The volume per atom, bulk modulus and formation energy of 9 crystals that contain niobium were calculated with PET-MAD-S 1.6. The program was UPET 0.3.1. The results are in the table.

\begin{tabular}{lrrrr}
\hline
crystal & structure & volume per atom (Å³) & bulk modulus (GPa) & formation energy (eV/atom) \\
\hline
TaNb5 & P2/m & 18.230 & 109.86 & -0.0029 \\
HfNbP2 & P-3m1 & 17.114 & 154.70 & -1.1554 \\
NbW5 & Cmmm & 16.274 & 209.90 & -0.0186 \\
TiNbGe4 & F222 & 15.939 & 121.69 & -0.3748 \\
NbWSi4 & F222 & 13.840 & 188.23 & -0.3650 \\
NbW2Si6 & C222 & 13.620 & 188.80 & -0.3297 \\
TaNbN & P1 & 13.416 & 230.33 & -1.0578 \\
SrTa2NbC6 & Cm & 12.454 & 166.32 & -0.0361 \\
NbN & I4\_1md & 10.914 & 297.81 & -1.3362 \\
\hline
\end{tabular}

Of all the crystals, NbN has the highest bulk modulus. It is 297.81 GPa. At the other end stands TaNb5, with 109.86 GPa. As a rule, the bulk modulus is lower in the crystals whose volume per atom is larger. The rule is not strict. The trend fails for NbW5 and SrTa2NbC6. Their volume per atom values are 16.274 Å³ and 12.454 Å³. Their bulk modulus values are 209.90 GPa and 166.32 GPa. The bulk modulus of NbW5 is higher, although its volume per atom is larger.